## Ionisation energy and band gap of films that contain oxygen

For this part of the report, 6 films that contain oxygen were calculated with HSE06+D3(BJ) in the unnamed plane-wave code, and their ionisation energy and band gap are given in the table. Before these calculations, all structures had been relaxed with PBE.

| crystal | crystal structure | film | ionisation energy (eV) | band gap (eV) |
|---|---|---|---|---|
| HfO2(001) | P2_1/c | 5.3 Å | 8.097 | 5.86 |
| NaNbO3(10-11) | R-3 | 17.9 Å | 7.615 | 5.35 |
| ScInCdO4(11-20) | R3m | 8.7 Å | 6.365 | 2.83 |
| Rb2SnO2(100) | P2_12_12_1 | 5.9 Å | 3.338 | 2.61 |
| GaCuO2(10-10) | P6_3/mmc | 5.2 Å | 5.841 | 1.98 |
| InCuO2(11-20) | R-3m | 10.1 Å | 5.256 | 1.38 |

When the crystals were compared, those with a higher ionisation energy mostly also had a larger band gap. The trend was broken by GaCuO2(10-10) and Rb2SnO2(100): although the ionisation energy of GaCuO2(10-10) (5.841 eV) was higher than that of Rb2SnO2(100) (3.338 eV), its band gap (1.98 eV) was smaller than that of Rb2SnO2(100) (2.61 eV).